**Overview of ionisation energy, electron affinity and minimum direct gap for sheets that contain germanium**

The table below lists the ionisation energy, electron affinity and minimum direct gap of 7 sheets that contain germanium, all calculated with PBEsol in ABINIT.

```
crystal  ionisation energy (eV)  electron affinity (eV)  minimum direct gap (eV)
GeSnO4                    8.456                    5.50                      3.1
GeCl2                     6.860                    4.35                      3.1
GeSnS4                    6.471                    5.54                      1.1
GeBr2                     6.375                    4.16                      2.8
GeI2                      5.770                    3.74                      2.5
GeSnSe4                   5.718                    5.51                      0.4
GeS2                      5.575                    4.17                      1.6
```

The ionisation energy hardly differs between GeSnS4 (6.471 eV) and GeBr2 (6.375 eV). The minimum direct gap does, though: 1.1 eV for GeSnS4, 2.8 eV for GeBr2. There is a rough trend that the minimum direct gap is larger where the ionisation energy is higher. GeSnS4 and GeI2 do not follow this. The ionisation energy of GeSnS4 is higher (6.471 eV versus 5.770 eV), but its minimum direct gap of 1.1 eV is smaller than the 2.5 eV of GeI2.